**Calculated ionisation energy and electron affinity of sheets that contain lead**

Here we have calculated the ionisation energy and electron affinity for 12 sheets that contain lead, using PBEsol as the method and VASP as the program, and collected the results in a table.

| crystal | ionisation energy (eV) | electron affinity (eV) |
|---|---|---|
| Zn3SiPb2Cl18 | 7.7 | 6.1 |
| Cd3SiPb2Cl18 | 7.6 | 6.1 |
| Hg3SiPb2Cl18 | 7.4 | 6.1 |
| TiPbI3Cl3 | 6.4 | 5.1 |
| SnPb3I8 | 6.0 | 3.9 |
| GeSnPb6I16 | 5.9 | 3.9 |
| SnPbI4 | 5.9 | 3.9 |
| MgPbO2 | 4.5 | 2.9 |
| Pb2TeSe | 4.4 | 3.6 |
| Pb2SO | 4.2 | 3.0 |
| CdPbO2 | 3.9 | 2.4 |
| Pb4S3O | 3.9 | 3.1 |

Averaged over the 3 crystals that contain silicon, the electron affinity is 6.1 eV. For all the other crystals, the average is 3.5 eV. The electron affinity and the ionisation energy generally go up together here: where the electron affinity is larger, the ionisation energy is usually higher too. Not every pair follows the trend, however. Pb4S3O has a larger electron affinity than MgPbO2, with 3.1 eV compared with 2.9 eV, but its ionisation energy of 3.9 eV is lower than the 4.5 eV of MgPbO2.